**Density and formation energy of crystals of four elements**

Here are 9 crystals of four elements with their density and formation energy, all calculated with r2SCAN+rVV10 in VASP 6.6.1.

| crystal | structure | density (g/cm³) | formation energy (eV/atom) |
|---|---|---|---|
| Ge2BiSb3Se8 | Pm | 5.9 | -0.0821 |
| Sn3Bi6Te11Se | Cm | 7.2 | -0.2802 |
| GeSnSeS3 | P3m1 | 4.6 | -0.3777 |
| WMoTeSe3 | P3m1 | 8.1 | -0.5438 |
| TiTaNb2C2 | P3m1 | 8.8 | -0.6343 |
| NbWSeS3 | P3m1 | 6.4 | -1.0005 |
| ZrHfCN | P3m1 | 10.0 | -1.4627 |
| MgCdSn2O4 | P4mm | 6.1 | -1.6093 |
| Mg2SiGeO6 | R3 | 4.4 | -2.7568 |

The density ranges from 4.4 g/cm³ for Mg2SiGeO6 up to 10.0 g/cm³ for ZrHfCN. Between the density and the formation energy, this table shows no clear relation. The crystals that contain germanium (3 of them) have a mean density of 5.0 g/cm³, the others one of 7.8 g/cm³.